The table below lists the surface energy, density of states near the Fermi level, maximum atomic spin moment and work function of 17 films that contain titanium, which I calculated with PBEsol in VASP.

| crystal | crystal structure | film | surface energy (J/m²) | DOS within 0.2 eV of the Fermi level (states/eV per atom) | max. spin moment of an atom (μB) | work function (eV) |
|---|---|---|---|---|---|---|
| Ti2CrN3(001) | Immm | 4.4 Å | 3.02 | 0.7 | 1.965 | 3.6 |
| TiCoGe(10-10) | P-62m | 21.1 Å | 2.65 | 0.8 | 0.854 | 4.1 |
| TiCrCN(11-20) | R3m | 8.9 Å | 2.58 | 0.6 | 1.515 | 3.9 |
| Ti4AlCoN2(11-20) | P-6m2 | 5.9 Å | 2.33 | 0.7 | 0.714 | 3.3 |
| TiMnSi2(100) | Pmn2_1 | 5.6 Å | 2.07 | 0.8 | 1.779 | 4.5 |
| TiAu2(100) | I4/mmm | 3.4 Å | 1.93 | 1.0 | 0.000 | 4.8 |
| Ti2ZnAg(110) | P4/mmm | 6.0 Å | 1.77 | 1.3 | 0.109 | 4.2 |
| Ti3Sn(110) | Fm-3m | 6.9 Å | 1.73 | 1.4 | 0.965 | 4.2 |
| TiAl6Ni(010) | C2/m | 3.9 Å | 1.53 | 0.7 | 0.731 | 4.3 |
| Ti2Al3Co3(11-20) | R3m | 6.9 Å | 1.52 | 1.0 | 1.790 | 3.9 |
| HfTiCrN3(110) | I4mm | 4.3 Å | 1.42 | 0.4 | 1.656 | 2.7 |
| TiNbO4(010) | Pnc2 | 4.7 Å | 1.35 | 0.6 | 0.000 | 4.4 |
| TiCrSb2(10-10) | P-3m1 | 14.0 Å | 1.26 | 0.6 | 2.872 | 4.8 |
| TiRuO4(100) | Cmmm | 6.5 Å | 0.98 | 0.7 | 0.000 | 5.8 |
| TiCoO3(0001) | R-3 | 18.4 Å | 0.91 | 0.7 | 2.538 | 4.8 |
| KTiSe2(11-20) | R3m | 5.6 Å | 0.36 | 0.4 | 0.212 | 3.2 |
| TiVO4(010) | Cmmm | 6.5 Å | 0.34 | 0.2 | 0.969 | 5.2 |

I could not identify a clear trend linking the densities of states near the Fermi level to the maximum atomic spin moments in this set. I find a mean maximum atomic spin moment of 2.002 μB for the 4 crystals that contain chromium, and 0.820 μB for the rest.